**Calculated net spin moments per atom for crystals that contain oxygen**

This entry records net spin moments per atom of 15 crystals that contain oxygen. The values were calculated with r2SCAN, using VASP 6.6.1. Relaxation of the structures had been done with PBE+U, ahead of the calculations listed here. The mean atomic mass needed no calculation beyond the formula. These results say nothing about whether each crystal can be made. Some of them exist only on paper.

| crystal | net moment per atom (μB) | mean atomic mass (u) |
|---|---|---|
| BaCaV2O6 (Cmcm) | 0.00 | 38 |
| NaCrAgO3 (Fddd) | 0.00 | 38 |
| Ba3NiRe2O9 (P6_3/mmc) | 0.27 | 66 |
| Ca4Mn6WO16 (Fmm2) | 0.00 | 34 |
| Lu2V2O7 (Fd-3m) | 0.18 | 51 |
| Cr3GaCu2O8 (R-3m) | 0.50 | 34 |
| Mn3Ni3O8 (R-3m) | 1.21 | 33 |
| BaFe2GeO6 (Cc) | 0.00 | 42 |
| Li2Co2TeO6 (C2/m) | 0.55 | 32 |
| Sr2Al3FeO8 (P2_1) | 0.36 | 31 |
| Nb2MnInO8 (C2/c) | 0.33 | 40 |
| VCrAg2O4 (P2/c) | 0.00 | 48 |
| ScNbVO6 (P-1) | 0.11 | 32 |
| Li2FeS2O8 (P2_1/c) | 0.00 | 20 |
| Cs2VMo3O12 (C2) | 0.06 | 44 |

Crystals that contain manganese, 3 in all, averaged 0.51 μB in net spin moment per atom, against 0.17 μB for the remaining ones. In this set, mean atomic mass and net spin moment per atom appeared unrelated.